The following table covers 8 films that contain oxygen. It shows their calculated ionisation energy, electron affinity and minimum direct gap, obtained with BLYP in VASP 6.6.1. The crystal structures were relaxed beforehand with r2SCAN, a different method from the one used for these values.

| crystal | crystal structure | film | ionisation energy (eV) | electron affinity (eV) | minimum direct gap (eV) |
|---|---|---|---|---|---|
| MgZnO2(11-20) | R3m | 4.8 Å | 5.304 | 3.24 | 2.1 |
| Nb2O5(010) | Pmmn | 6.4 Å | 5.643 | 3.69 | 2.8 |
| TaRhO4(110) | I4_1md | 9.5 Å | 6.339 | 5.87 | 0.6 |
| Sc2HfGeO7(010) | Cm | 8.8 Å | 6.578 | 2.70 | 3.9 |
| KClO3(010) | P2_1/m | 11.2 Å | 6.650 | 1.33 | 5.3 |
| AgReO4(001) | I4_1/a | 11.3 Å | 6.959 | 4.98 | 2.1 |
| YNbO4(001) | P2/c | 10.5 Å | 7.035 | 3.50 | 3.6 |
| MgTaNbO6(100) | P-42_1m | 9.5 Å | 7.795 | 4.96 | 2.8 |

The largest minimum direct gap in this set belongs to KClO3(010), and the smallest minimum direct gap belongs to TaRhO4(110). Their values are 5.3 eV and 0.6 eV. Most crystals with a larger minimum direct gap have a smaller electron affinity. This is a tendency, not a strict rule. The tendency does not hold everywhere. Take Nb2O5(010) and MgZnO2(11-20). The minimum direct gap of Nb2O5(010) is 2.8 eV and that of MgZnO2(11-20) is 2.1 eV, so Nb2O5(010) has the larger minimum direct gap. Even so, the electron affinity of Nb2O5(010) is larger than that of MgZnO2(11-20), 3.69 eV compared with 3.24 eV.